Effective hole mass, volume per atom, effective electron mass and band gap for crystals that contain phosphorus

For 6 crystals that contain phosphorus, the table lists effective hole mass, volume per atom, effective electron mass and band gap as calculated at the rVV10 level in the unnamed code.

```
crystal	structure	hole mass (mₑ)	volume per atom (Å³)	electron mass (mₑ)	band gap (eV)
AlBPN	P-6m2	0.23	16.2	0.23	0.8
AlB5P6	P-62m	0.69	18.1	0.30	0.5
SiPS3	Pc	1.32	23.2	0.63	1.6
B6PN5	R32	0.47	10.5	0.71	1.8
AgBP2S6	C2	0.90	21.1	0.93	1.0
PH2C8SF3	P-1	2.54	12.3	3.02	1.4
```

On the whole, the effective electron mass rises with the effective hole mass, though not for every pair. AlB5P6 and B6PN5 go against this: AlB5P6 has the larger effective hole mass of the two (0.69 mₑ against 0.47 mₑ), yet its effective electron mass is smaller (0.30 mₑ against 0.71 mₑ).

Among the 3 entries that contain sulfur, the effective hole mass averages 1.59 mₑ. The remaining crystals average 0.46 mₑ. At the top end of effective hole mass is PH2C8SF3 with 2.54 mₑ. At the bottom end is AlBPN with 0.23 mₑ.